The 15 sulfur-doped crystals in the following table were each treated with PBEsol in VASP, and the table shows the calculated maximum gap near the Fermi level and substitution energy.

```
crystal     crystal structure                     defect  max. gap near the Fermi level (eV)  substitution energy (eV)
Mg4AsCl5                P-62m  S-doped, cell of 30 atoms                                 2.3                      2.27
Cd4TeSe3                   Cm  S-doped, cell of 32 atoms                                 0.3                     −0.04
LaBN2                     P-1  S-doped, cell of 24 atoms                                 1.8                      1.69
BiVO4                I4_1/amd  S-doped, cell of 36 atoms                                 2.3                      3.25
Sc2GaIn2N5                R3m  S-doped, cell of 40 atoms                                 0.8                      1.59
MgScGaSnN4                 Pm  S-doped, cell of 32 atoms                                 1.2                      0.04
ZnGeO3                   Pnma  S-doped, cell of 40 atoms                                 1.5                      3.64
Rb2IBr                 P4/mmm  S-doped, cell of 32 atoms                                 3.4                      2.83
ZrCdN2                   R-3m  S-doped, cell of 28 atoms                                 1.8                      0.68
Sc4AlN5                  I4/m  S-doped, cell of 30 atoms                                 0.2                      1.21
SiO2                       P1  S-doped, cell of 60 atoms                                 4.9                      3.75
ZrCoSb           half-Heusler  S-doped, cell of 24 atoms                                 1.0                      1.04
Ca2Ta2O7                Fd-3m  S-doped, cell of 44 atoms                                 1.8                      4.54
RbK2Cl3                I4/mmm  S-doped, cell of 30 atoms                                 3.8                      3.57
NaNO2                    Imm2  S-doped, cell of 32 atoms                                 1.3                     −1.50
```

S-doped Ca2Ta2O7 has the highest substitution energy in the table, at 4.54 eV, whereas the lowest substitution energy belongs to S-doped NaNO2, at −1.50 eV. As the maximum gap near the Fermi level becomes larger, the substitution energy mostly becomes higher too, with some exceptions. Compare S-doped NaNO2 with S-doped Sc4AlN5: S-doped NaNO2 has the larger maximum gap near the Fermi level (1.3 eV against 0.2 eV) but the lower substitution energy (−1.50 eV against 1.21 eV). For the 6 crystals that contain nitrogen, the mean substitution energy comes to 0.62 eV. For all other crystals it is 2.76 eV. The defects considered here carry no charge. Their energies are given for atoms exchanged with the pure elements.